# Effective electron mass, minimum direct gap, mean nearest-neighbour distance and density for a set of crystals of three elements

Below are the effective electron mass, minimum direct gap, mean nearest-neighbour distance and density for 8 crystals of three elements, calculated with WC as implemented in SIESTA 5.4.2.

<table>
<tr><th>crystal</th><th>electron mass (mₑ)</th><th>minimum direct gap (eV)</th><th>mean nearest-neighbour distance (Å)</th><th>density (g/cm³)</th></tr>
<tr><td>VTlF8 (Amm2)</td><td>0.4</td><td>1.69</td><td>1.916</td><td>4.94</td></tr>
<tr><td>Sr2Cl2O (Cmmm)</td><td>0.6</td><td>3.72</td><td>2.670</td><td>3.80</td></tr>
<tr><td>Ga4N3F3 (Cm)</td><td>0.2</td><td>0.83</td><td>1.955</td><td>5.64</td></tr>
<tr><td>CdSiO3 (R32)</td><td>0.3</td><td>2.10</td><td>1.902</td><td>6.07</td></tr>
<tr><td>Sr2CaTe3 (P-3m1)</td><td>0.3</td><td>2.64</td><td>3.231</td><td>4.82</td></tr>
<tr><td>ZnSiO3 (R32)</td><td>0.3</td><td>3.75</td><td>1.841</td><td>5.25</td></tr>
<tr><td>Ge3Sn3N8 (Pm)</td><td>0.2</td><td>0.51</td><td>1.918</td><td>5.65</td></tr>
<tr><td>BaSrF4 (P4/mmm)</td><td>0.5</td><td>6.88</td><td>2.556</td><td>4.68</td></tr>
</table>

The density spans from 3.80 g/cm³ for Sr2Cl2O up to 6.07 g/cm³ for CdSiO3. The effective electron mass and the density broadly run against each other here: where the first is larger, the second is usually lower. This does not hold for CdSiO3 and Ga4N3F3: the effective electron mass of CdSiO3 is larger (0.3 mₑ compared with 0.2 mₑ), but its density is higher, 6.07 g/cm³ against 5.64 g/cm³. Splitting the table, the 3 crystals that contain strontium come to a mean density of 4.43 g/cm³, and the others to 5.51 g/cm³.